Table of distance to the site's neighbours and change in volume per atom for point defects in crystals that contain tin

Calculated with GFN1-xTB in tblite 0.8.0: distance to the site's neighbours and change in volume per atom for 17 point defects in crystals that contain tin.

```
crystal    crystal structure                                                             defect  mean distance to neighbours (Å)  change in volume (%)
SiGe6Sn5                P3m1                                                           16.7% As                            2.479                 -1.20
Si7Sn                  P-43m                                          B-doped, cell of 32 atoms                            2.121                 -3.03
Si3Ge4Sn                  Cm                                                            6.25% C                            2.101                 -4.73
GeSn                      Pm                                                              25% P                            2.530                 -3.33
Si2GeSn                P-4m2  Bi-doped, +2% biaxial strain in the (001) plane, cell of 32 atoms                            2.665                  0.32
Si5Sn                   P2/m                                         Bi-doped, cell of 24 atoms                            2.715                  0.63
SiGeSn                  P3m1                                         Bi-doped, cell of 36 atoms                            2.744                  1.57
Si2Ge3Sn                  Cm                                          P-doped, cell of 36 atoms                            2.410                 -1.29
Si4Sn                  I-4m2                                                           6.25% Co                            2.324                 -4.75
Si7SnC8                  R3m                                                            14.3% P                            1.866                 -1.67
Si2Sn                  I-4m2                                                           12.5% As                            2.460                 -0.07
Si3Ge5Sn2                 C2                                         Al-doped, cell of 30 atoms                            2.472                  0.44
Si6GeSn                P-42m                                         As-doped, cell of 32 atoms                            2.478                 -0.74
Ge7Sn3                    Cm                                                           11.1% Sb                            2.718                  0.11
Si6Ge5Sn                  Cm                                         Bi-doped, cell of 24 atoms                            2.693                  1.96
Si5Ge6Sn                P3m1                                         Bi-doped, cell of 48 atoms                            2.671                  0.55
Si4GeSn                 P3m1                                                            12.5% P                            2.515                 -0.09
```

Of all entries, Bi-doped SiGeSn has the largest distance to the site's neighbours, 2.744 Å, and Si7SnC8 with 14.3% P the smallest distance to the site's neighbours, 1.866 Å. Distance to the site's neighbours tends to be larger where change in volume per atom is larger. One exception: the change in volume per atom of Si2Sn with 12.5% As is larger than that of GeSn with 25% P, -0.07 % against -3.33 %, yet its distance to the site's neighbours, 2.460 Å, is smaller than 2.530 Å. Mean distance to the site's neighbours: 2.540 Å for the 12 crystals that contain germanium, 2.297 Å for the others.